For 7 point defects in crystals that contain nickel, the maximum atomic spin moment and distance to the site's neighbours were calculated with PBE using SIESTA, and the table gives the results.

| crystal | crystal structure | defect | max. spin moment of an atom (μB) | mean distance to neighbours (Å) |
|---|---|---|---|---|
| CoNiPd2 | P4/mmm | 25% Cu | 2.051 | 2.684 |
| MnNiCl4 | – | 16.7% In, sheet | 4.614 | 2.566 |
| FeNi3 | Cmmm | 16.7% Cu | 2.860 | 2.516 |
| MnNi2Sb | Heusler | 25% Li | 3.751 | 2.681 |
| MgNi2O4 | I4_1/a | 25% Mn | 2.739 | 1.923 |
| Ni7Pt | C2/m | 14.3% Pd | 0.771 | 2.595 |
| Fe2Co3Ni3 | P-4m2 | 16.7% Pd | 2.925 | 2.565 |

CoNiPd2 with 25% Cu has the largest distance to the site's neighbours, 2.684 Å, while MgNi2O4 with 25% Mn has the smallest, 1.923 Å. The maximum atomic spin moment and the distance to the site's neighbours vary here without an evident connection.